# Computed formation energy and volume per atom for a set of crystals that contain oxygen

The formation energy and volume per atom given below for 13 crystals that contain oxygen were obtained from SevenNet-l3i5 calculations performed with SevenNet.

| crystal | formation energy (eV/atom) | volume per atom (Å³) |
|---|---|---|
| Ca3HfTiO7 (I4mm) | −3.1180 | 13.31 |
| Sr2TiSnO6 (P4/mbm) | −2.6799 | 12.97 |
| Ba2GeSnO6 (P4/mmm) | −2.1296 | 13.71 |
| SrZrTiPbO6 (Pm) | −2.7651 | 14.08 |
| Ba2NbBiO6 (I4/m) | −2.4286 | 16.32 |
| GeSnO3 (Amm2) | −1.2113 | 14.05 |
| Ba3SrNb2Al2O12 (I4mm) | −2.8396 | 13.17 |
| NaLaHf2O6 (Amm2) | −3.2622 | 13.96 |
| Ba4Zr3HfO12 (Im-3m) | −3.2695 | 15.27 |
| SiGePb2O8 (Cmm2) | −1.3489 | 11.61 |
| ZrSi2SnO8 (Cm) | −2.4868 | 23.28 |
| SiGe3N4O2 (P1) | −0.8346 | 13.63 |
| LiHf2BiO6 (P4/mmm) | −2.5502 | 13.68 |

Within this set, the formation energy shows no systematic dependence on the volume per atom. The 3 crystals that contain zirconium have a mean volume per atom of 17.54 Å³, compared with 13.64 Å³ for the remainder. SiGe3N4O2 (13.63 Å³) and LiHf2BiO6 (13.68 Å³) differ little in volume per atom. Their formation energies, −0.8346 eV/atom and −2.5502 eV/atom, are however clearly distinct. Across the table, the volume per atom is largest for ZrSi2SnO8 (23.28 Å³) and smallest for SiGePb2O8 (11.61 Å³).

It should be borne in mind that these calculations give no indication of whether every crystal listed can be synthesised. Some are known only as hypothetical structures.